### Crystals of space group Immm that contain nitrogen, with calculated lattice parameter b, lattice parameter a and Debye temperature

For 18 crystals of space group Immm that contain nitrogen, the lattice parameter b, lattice parameter a and Debye temperature were calculated with PET-MAD-S 1.6, using UPET 0.3.1. The results are given in the following table.

| crystal | b (Å) | a (Å) | elastic Debye temperature (K) |
|---|---|---|---|
| Y2InN3 | 4.865 | 3.4144 | 528.59 |
| Y2In3N5 | 4.808 | 3.3568 | 501.37 |
| Zr4Hf3N7 | 4.566 | 3.2308 | 525.50 |
| Sc3In2N5 | 4.565 | 3.2232 | 657.30 |
| Hf3CN2 | 4.564 | 3.2254 | 493.69 |
| Sc2InN3 | 4.557 | 3.2230 | 679.48 |
| AlIn2N3 | 4.516 | 3.1289 | 602.08 |
| Ga2InN3 | 4.421 | 3.0694 | 587.75 |
| Sc3Al2N5 | 4.394 | 3.0252 | 958.23 |
| ZrTi2N3 | 4.394 | 3.0842 | 734.47 |
| HfTi2N3 | 4.358 | 3.0744 | 619.42 |
| ZrTi4N5 | 4.336 | 3.0541 | 771.91 |
| Al2InN3 | 4.328 | 2.9843 | 759.60 |
| ScTi2N3 | 4.327 | 3.0451 | 870.72 |
| HfTi4N5 | 4.314 | 3.0492 | 688.81 |
| Ti2NbN3 | 4.294 | 3.0314 | 696.23 |
| Ti4VN5 | 4.216 | 2.9836 | 807.61 |
| AlGa2N3 | 4.159 | 2.9359 | 813.31 |

Among these crystals the Debye temperature is highest for Sc3Al2N5 (958.23 K) and lowest for Hf3CN2 (493.69 K). As a tendency, the crystals whose Debye temperature is higher show a smaller lattice parameter a. Against the tendency, Sc2InN3 shows a higher Debye temperature than Ga2InN3 (679.48 K against 587.75 K) together with a larger lattice parameter a (3.2230 Å against 3.0694 Å). A mean Debye temperature of 791.43 K is found for the 4 crystals that contain scandium, and one of 652.17 K for the others.